Calculated mean nearest-neighbour distance, surface energy and work function for films that contain silver

Below are mean nearest-neighbour distance, surface energy and work function for 9 films that contain silver. They come from calculations with PBEsol, carried out in VASP 6.6.1.

| crystal | crystal structure | film | mean nearest-neighbour distance (Å) | surface energy (J/m²) | work function (eV) |
|---|---|---|---|---|---|
| AgAu(11-20) | WC type | 4.3 Å | 2.78 | 1.19 | 5.00 |
| CuAgSn(001) | I4/mmm | 18.9 Å | 2.70 | 0.61 | 4.48 |
| CaAgAs(11-20) | P6_3/mmc | 6.6 Å | 2.69 | 1.00 | 4.44 |
| AlAg(11-20) | WC type | 7.3 Å | 2.68 | 1.03 | 4.28 |
| CdAg(110) | CsCl type | 4.7 Å | 2.87 | 0.82 | 4.23 |
| MgAg(110) | CsCl type | 11.6 Å | 2.81 | 0.98 | 4.17 |
| Ti2ZnAg(110) | P4/mmm | 8.0 Å | 2.71 | 1.74 | 3.98 |
| TiAg(100) | P4/nmm | 10.1 Å | 2.75 | 1.84 | 3.72 |
| Li3Ag(0001) | P6_3/mmc | 9.3 Å | 2.73 | 0.67 | 3.46 |

The surface energy is highest for TiAg(100), with 1.84 J/m², and lowest for CuAgSn(001), with 0.61 J/m². There is no clear link between surface energy and work function in this set.